**Calculated mean nearest-neighbour distance, energy above the bulk, layer spacing and maximum atomic spin moment for sheets that contain tellurium**

Take 10 sheets that contain tellurium. Their mean nearest-neighbour distance, energy above the bulk, layer spacing and maximum atomic spin moment were worked out with rev-vdW-DF2 in VASP, and that is what the table shows.

| crystal | form | mean nearest-neighbour distance (Å) | energy above the bulk (J/m²) | layer spacing (Å) | max. spin moment of an atom (μB) |
|---|---|---|---|---|---|
| CrTeSe | 2 layers | 2.542 | 0.46 | 6.2022 | 2.59 |
| MnBi2Te2Se2 | 2 layers | 2.885 | 0.35 | 13.3026 | 4.20 |
| MnFeTe2 | 4 layers | 2.573 | 0.47 | 6.4711 | 2.22 |
| Cr2TeSe2 | 3 layers | 2.583 | 0.40 | 9.0931 | 3.02 |
| CrCuTe2 | 3 layers | 2.633 | 0.43 | 6.0687 | 3.01 |
| HfVTe4 | 2 layers | 2.769 | 0.43 | 6.6264 | 1.43 |
| Cr2TeSe | 3 layers | 2.473 | 0.42 | 6.4177 | 0.37 |
| VTeSe | 3 layers | 2.563 | 0.40 | 6.6274 | 0.89 |
| CrTe2 | 4 layers | 2.684 | 0.58 | 6.1039 | 2.69 |
| MnBi2Te4 | 2 layers | 2.990 | 0.33 | 13.7352 | 4.16 |

MnBi2Te2Se2 comes out with the largest maximum atomic spin moment in the table, 4.20 μB, while Cr2TeSe has the smallest, 0.37 μB. The mean nearest-neighbour distance and the maximum atomic spin moment go the same way on the whole, in that the larger the one, the larger the other, as a rule rather than without fail. The tendency does not hold for every pair. HfVTe4 has the larger mean nearest-neighbour distance (2.769 Å against 2.583 Å for Cr2TeSe2), yet its maximum atomic spin moment of 1.43 μB is smaller than that of Cr2TeSe2, at 3.02 μB. Cr2TeSe2 and VTeSe have nearly the same mean nearest-neighbour distance, 2.583 Å and 2.563 Å, yet their maximum atomic spin moments are clearly apart, at 3.02 μB and 0.89 μB. Averaged over the 3 crystals that contain manganese, the maximum atomic spin moment is 3.53 μB. For the remaining ones it is 2.00 μB.